### Calculated mean nearest-neighbour distance, density and formation energy of crystals that contain silicon

For 6 crystals that contain silicon I calculated the mean nearest-neighbour distance, density and formation energy with PBE+rVV10L, using VASP, and the following table sets out the results. I have included the mean atomic mass, but it was not calculated in the same sense as the other columns. It comes from the formula alone.

| crystal | mean atomic mass (u) | mean nearest-neighbour distance (Å) | density (g/cm³) | formation energy (eV/atom) |
|---|---|---|---|---|
| NbSi2 (fluorite) | 49.7 | 2.6155 | 4.49 | 0.351 |
| NbSi2 (P6_422) | 49.7 | 2.5887 | 5.61 | −0.590 |
| Ni3PdSi2Ge2 (Pm) | 60.5 | 2.3453 | 7.38 | −0.412 |
| SiCO4 (F-43m) | 17.3 | 1.4104 | 2.13 | −1.688 |
| CaLi4CdSi2 (R-3m) | 29.6 | 2.7029 | 2.89 | −0.211 |
| Si5GeN8 (I-4) | 23.2 | 1.7558 | 3.86 | −0.917 |

At one end of the range in formation energy stands NbSi2 (fluorite) with 0.351 eV/atom, at the other SiCO4 with −1.688 eV/atom. On the whole, crystals with a larger mean nearest-neighbour distance also have a higher formation energy, though the rule is not strict. Compare NbSi2 (P6_422) and Ni3PdSi2Ge2. The mean nearest-neighbour distance is 2.5887 Å for NbSi2 (P6_422) and 2.3453 Å for Ni3PdSi2Ge2, the formation energy −0.590 eV/atom and −0.412 eV/atom. Here the crystal with the larger mean nearest-neighbour distance has the lower formation energy, contrary to the trend. I would single out NbSi2 (fluorite) and NbSi2 (P6_422): close in mean nearest-neighbour distance (2.6155 Å, 2.5887 Å), clearly apart in formation energy (0.351 eV/atom, −0.590 eV/atom).